### Point defects in crystals that contain sulfur, with calculated maximum gap near the Fermi level and defect formation energy

Each row of the table is one of 9 point defects in crystals that contain sulfur, and the columns give its maximum gap near the Fermi level and defect formation energy. The numbers were calculated in CP2K with optB88-vdW.

| crystal | crystal structure | defect | max. gap near the Fermi level (eV) | defect formation energy (eV) |
|---|---|---|---|---|
| ZrSnS4 | P2/m | Sn vacancy, cell of 23 atoms | 0.209 | 3.07 |
| PtSnS4 | P-3m1 | S vacancy (next to 3 Pt), cell of 23 atoms | 0.331 | 2.44 |
| Pb3Se2S | Immm | Se-on-Pb antisite (site 2 of 2), cell of 30 atoms | 0.313 | 2.27 |
| BiSCl | Pnma | Bi interstitial, cell of 25 atoms | 1.071 | 2.01 |
| PtSnSe2S2 | P3m1 | Sn-on-S antisite (next to 3 Sn), cell of 24 atoms | 0.202 | 1.66 |
| SnS2 | P6_3mc | S vacancy (site 1 of 2), cell of 23 atoms | 0.461 | 1.49 |
| W2Te2SeS | P3m1 | H interstitial, cell of 25 atoms | 0.459 | 0.92 |
| Sb4Te2Se3S | Cm | S-on-Se antisite (site 1 of 3), cell of 30 atoms | 0.396 | −0.11 |
| WMoTeS3 | P3m1 | Mo-on-W antisite, cell of 24 atoms | 0.255 | −0.16 |

Sorting by defect formation energy does not put the crystals in any recognisable order of maximum gap near the Fermi level. The mean defect formation energy is 0.22 eV among the 3 crystals that contain tellurium and 2.16 eV among the others. The Sn vacancy in ZrSnS4 has the highest defect formation energy in the table, at 3.07 eV. The lowest defect formation energy belongs to the Mo-on-W antisite in WMoTeS3, at −0.16 eV.

The defects are neutral. Their energies are given for atoms exchanged with the pure elements.